r2SCAN+SOC calculations in the unnamed plane-wave code gave the lattice parameter a and shear modulus listed here for 7 crystals with the rock-salt structure.

| crystal | a (Å) | shear modulus (GPa) |
|---|---|---|
| SnTe | 6.3687 | 29.92 |
| InSb | 6.0927 | 21.62 |
| SnSe | 6.0130 | 31.99 |
| SnS | 5.8044 | 33.46 |
| InP | 5.4917 | 43.07 |
| InN | 4.6546 | 109.56 |
| NbC | 4.4817 | 209.71 |

The lattice parameter a ranged from 4.4817 Å for NbC to 6.3687 Å for SnTe. Where the lattice parameter a was larger, the shear modulus was mostly lower. SnTe and InSb did not fit the tendency. SnTe had the larger lattice parameter a, 6.3687 Å against 6.0927 Å, and still the higher shear modulus, 29.92 GPa against 21.62 GPa. Going down the group in SnS 5.8044 Å, SnSe 6.0130 Å, SnTe 6.3687 Å, the lattice parameter a increased at every step.